The following table contains the calculated substitution energy and maximum gap near the Fermi level for 15 point defects in crystals that contain boron. All values were obtained with PBEsol in VASP 6.6.1.

| crystal | crystal structure | defect | substitution energy (eV) | max. gap near the Fermi level (eV) |
|---|---|---|---|---|
| Al3B5N8 | Cm | Zn-doped, cell of 32 atoms | 3.850 | 2.711 |
| GaBN2 | P3m1 | Sn-doped, cell of 48 atoms | 4.494 | 1.728 |
| B3BiSbAs | P3m1 | Si-doped, cell of 24 atoms | 0.060 | 0.461 |
| BSb | zinc blende | Ga-doped, cell of 54 atoms | 0.295 | 0.580 |
| BC2N | P222_1 | P-doped, −0.8% biaxial strain in the (010) plane, cell of 32 atoms | 4.242 | 1.287 |
| KNa2BN2 | I4/mmm | Zn-doped, cell of 30 atoms | 1.501 | 1.636 |
| AlB2Sb2As | P3m1 | P-doped, cell of 24 atoms | −0.554 | 0.563 |
| AlBN2 | P-4m2 | Si-doped, −1% biaxial strain in the (001) plane, cell of 32 atoms | 1.707 | 2.958 |
| LiBO2 | P2_1/c | N-doped, cell of 32 atoms | 5.336 | 3.275 |
| KZn2BCl2O3 | R32 | S-doped, cell of 36 atoms | 3.143 | 3.217 |
| BP | zinc blende | Zn-doped, cell of 54 atoms | 2.946 | 0.764 |
| SiB3 | Imma | S-doped, cell of 32 atoms | −0.268 | 0.677 |
| AgBC4N4 | P-43m | Al-doped, cell of 40 atoms | 3.137 | 1.573 |
| SrB4S7 | Pmn2_1 | La-doped, cell of 48 atoms | 0.763 | 2.144 |
| InAg2BSe4 | I-4 | Ga-doped, cell of 32 atoms | −0.156 | 0.540 |

With 5.336 eV, N-doped LiBO2 showed the highest substitution energy of all entries. At the other end, the substitution energy of P-doped AlB2Sb2As was −0.554 eV. Crystals with a larger maximum gap near the Fermi level generally had a higher substitution energy, although the trend was not strict. An exception was Si-doped AlBN2, whose maximum gap near the Fermi level of 2.958 eV exceeded the 1.287 eV of P-doped BC2N, while its substitution energy of 1.707 eV was lower than the 4.242 eV of P-doped BC2N. The 3 crystals that contain antimony had a mean substitution energy of −0.066 eV, compared with 2.558 eV for the remainder. The defects carried no charge, and the pure elements served as the reference for exchanged atoms in their energies.